# Calculated formation energy, volume per atom and density of crystals of space group C2/m

With PBEsol in CP2K, the formation energy, volume per atom and density were calculated for 20 crystals of space group C2/m. The table collects the results. No calculation is needed for the mean atomic mass, which follows from the formula alone.

<table>
<tr><th>crystal</th><th>formation energy (eV/atom)</th><th>mean atomic mass (u)</th><th>volume per atom (Å³)</th><th>density (g/cm³)</th></tr>
<tr><td>W6C5</td><td>0.0082</td><td>105.7</td><td>10.757</td><td>16.322</td></tr>
<tr><td>Sc4ZnPt</td><td>−0.5262</td><td>73.4</td><td>20.082</td><td>6.068</td></tr>
<tr><td>V2CdO6</td><td>−2.1325</td><td>34.5</td><td>13.676</td><td>4.186</td></tr>
<tr><td>Hf6Al2CN</td><td>−0.8889</td><td>115.1</td><td>16.748</td><td>11.411</td></tr>
<tr><td>Bi3Sb4I3</td><td>−0.0583</td><td>149.5</td><td>35.759</td><td>6.941</td></tr>
<tr><td>Tl2BiSbTe4</td><td>−0.2425</td><td>156.2</td><td>33.895</td><td>7.654</td></tr>
<tr><td>Zr3HfO8</td><td>−3.5137</td><td>48.3</td><td>12.702</td><td>6.320</td></tr>
<tr><td>Pb5TeSe4</td><td>−0.5113</td><td>147.9</td><td>30.562</td><td>8.039</td></tr>
<tr><td>NaTi2BiO6</td><td>−2.4017</td><td>42.4</td><td>15.475</td><td>4.546</td></tr>
<tr><td>TiNb4N5</td><td>−1.3857</td><td>49.0</td><td>10.404</td><td>7.813</td></tr>
<tr><td>KHgTe</td><td>−0.5898</td><td>122.4</td><td>35.204</td><td>5.775</td></tr>
<tr><td>Hf4ZnPt</td><td>−0.5661</td><td>162.4</td><td>19.112</td><td>14.111</td></tr>
<tr><td>BaW2O6</td><td>−2.4883</td><td>66.8</td><td>15.117</td><td>7.335</td></tr>
<tr><td>Hf2WSnS8</td><td>−1.0588</td><td>76.3</td><td>21.967</td><td>5.770</td></tr>
<tr><td>LaScO3</td><td>−3.4984</td><td>46.4</td><td>16.135</td><td>4.772</td></tr>
<tr><td>Ca2I3Br</td><td>−1.9267</td><td>90.1</td><td>38.284</td><td>3.909</td></tr>
<tr><td>Co2NiIrSi8</td><td>−0.4988</td><td>49.5</td><td>13.299</td><td>6.175</td></tr>
<tr><td>Y2Ge2O7</td><td>−2.6147</td><td>39.6</td><td>14.188</td><td>4.629</td></tr>
<tr><td>LaLuSe3</td><td>−1.7660</td><td>110.2</td><td>27.567</td><td>6.636</td></tr>
<tr><td>Zr6C5</td><td>−0.9308</td><td>55.2</td><td>13.943</td><td>6.576</td></tr>
</table>

- As a tendency, mean atomic mass and volume per atom rise together. Entries with a higher mean atomic mass generally show a larger volume per atom.
- For W6C5 and LaScO3 the tendency is reversed: mean atomic mass 105.7 u against 46.4 u, volume per atom 10.757 Å³ against 16.135 Å³, so W6C5 has the higher mean atomic mass but the smaller volume per atom.
- The 3 crystals that contain tellurium have a mean volume per atom of 33.220 Å³. For the others, the mean is 18.542 Å³.